**Computed values of maximum zone-centre phonon frequency without LO shift, elastic constant C44, density and lattice parameter a for crystals with the Heusler structure**

Calculations with PBEsol in VASP 6.6.1 were carried out for 10 crystals with the Heusler structure, and the resulting maximum zone-centre phonon frequency without LO shift, elastic constant C44, density and lattice parameter a are tabulated below.

```
crystal  max. phonon at Γ, no LO shift (cm⁻¹)  C44 (GPa)  density (g/cm³)  a (Å)
ZrInAu2                                 135.5         65            13.15   6.72
YInAg2                                  164.4         48             8.56   6.88
YInPd2                                  174.8         44             9.23   6.69
HfInCu2                                 175.8         82            11.11   6.31
ScInAg2                                 200.6         67             8.37   6.68
ScGaAg2                                 219.1         55             8.01   6.49
ScAlAg2                                 239.3         59             6.92   6.51
AlNi2Mo                                 310.4        109             8.01   5.84
LiIn2Ir                                 329.5         77            10.63   6.45
VAlFe2                                  389.9        143             7.02   5.64
```

The lattice parameter a and the elastic constant C44 are seen to move in opposite directions in most cases, so that crystals with a larger lattice parameter a tend to show a lower elastic constant C44. An exception to this is found in ZrInAu2 and ScGaAg2. The lattice parameter a of ZrInAu2 is larger (6.72 Å against 6.49 Å), yet its elastic constant C44 is higher, at 65 GPa compared with 55 GPa. Of the crystals listed, VAlFe2 has the highest elastic constant C44 (143 GPa), while YInPd2 has the lowest elastic constant C44 (44 GPa). If one element is taken down its group as in ScAlAg2 59 GPa, ScGaAg2 55 GPa, ScInAg2 67 GPa, the elastic constant C44 is found to go up and down rather than in a single direction.